Listed below are bulk modulus and elastic constant C11 of 13 crystals of space group P3m1 that contain platinum. All values were calculated with EAM using LAMMPS 22 Jul 2025.

| crystal | bulk modulus (GPa) | C11 (GPa) |
|---|---|---|
| Al2NiCuPt | 108.78 | 160.56 |
| Al6NiCuPt2 | 86.65 | 105.66 |
| FeNiPt2 | 197.83 | 282.66 |
| Fe2PdPt | 167.62 | 260.98 |
| CoNi4Cu2Pt | 151.82 | 256.09 |
| CoPdPt | 239.07 | 356.35 |
| CuAgPt | 147.45 | 256.23 |
| NiCuPt | 164.93 | 259.49 |
| Co3NiPt | 181.29 | 228.00 |
| Co2Ni2PdPt | 173.82 | 271.90 |
| CoNiPt2 | 217.06 | 309.57 |
| Cu3AgPt2 | 144.86 | 241.24 |
| Fe3CoPt2 | 173.44 | 237.97 |

Bulk modulus and elastic constant C11 tend to rise together in this table. An exception is Co3NiPt. Its bulk modulus, 181.29 GPa, is higher than that of CuAgPt, 147.45 GPa, but its elastic constant C11, 228.00 GPa, is lower than the 256.23 GPa of CuAgPt.

The tendency likewise fails for Fe3CoPt2 against CoNi4Cu2Pt: a higher bulk modulus (173.44 GPa against 151.82 GPa) goes with a lower elastic constant C11 (237.97 GPa against 256.09 GPa). For the 6 crystals that contain copper, the elastic constant C11 averages 213.21 GPa. The remaining crystals average 278.20 GPa. The elastic constant C11 is highest for CoPdPt and lowest for Al6NiCuPt2.